Each row holds one of 18 films that contain indium, together with its surface energy and mean nearest-neighbour distance. The values come from PET-OMat-S calculations run in UPET 0.3.1.

```
crystal             crystal structure    film  surface energy (J/m²)  mean nearest-neighbour distance (Å)
ZnInAgTe3(010)                     Cm   4.5 Å                  0.176                                2.663
InAgSe2(110)                    I-42d   6.6 Å                  0.261                                2.584
AlInBi2(11-20)                   R-3m   4.3 Å                  0.263                                2.847
InCuTe2(110)                    I-42d   6.7 Å                  0.277                                2.608
InBi(100)                      P4/nmm   7.4 Å                  0.307                                3.238
CuInS2(110)                     I-42d   3.9 Å                  0.334                                2.325
ZnIn2(101)                     I4/mcm   8.7 Å                  0.392                                2.858
In4Au(110)                       Ccce   8.5 Å                  0.431                                2.881
In2Au(111)               antifluorite  11.3 Å                  0.450                                2.874
Al2In3As2P3(11-20)                R3m   4.1 Å                  0.475                                2.445
GaInAsP(010)                       Cm   6.2 Å                  0.578                                2.451
Al3GaInP5(11-20)                  R3m   3.9 Å                  0.604                                2.332
AlIn2P2N(11-20)                  P3m1   7.7 Å                  0.624                                2.249
Y2ScInN4(110)                    P4mm   9.5 Å                  0.828                                2.277
Al3InCu2(110)                    Fmm2   8.6 Å                  0.833                                2.544
ScInN2(110)                    P4/mmm  11.5 Å                  0.867                                2.256
InN(110)                  zinc blende   7.1 Å                  1.296                                2.133
Sc5InN6(100)                     C2/m   9.5 Å                  2.490                                2.138
```

At the top end of the mean nearest-neighbour distance range stands InBi(100) with 3.238 Å. The bottom end is InN(110) with 2.133 Å. Crystals with a larger mean nearest-neighbour distance mostly have a lower surface energy, though not every pair follows this.

For In4Au(110) and InAgSe2(110) the tendency is reversed: mean nearest-neighbour distance 2.881 Å against 2.584 Å, surface energy 0.431 J/m² against 0.261 J/m², so In4Au(110) has the larger mean nearest-neighbour distance but the higher surface energy. Similar mean nearest-neighbour distance (2.133 Å for InN(110), 2.138 Å for Sc5InN6(100)) goes here with a clearly different surface energy (1.296 J/m² and 2.490 J/m²).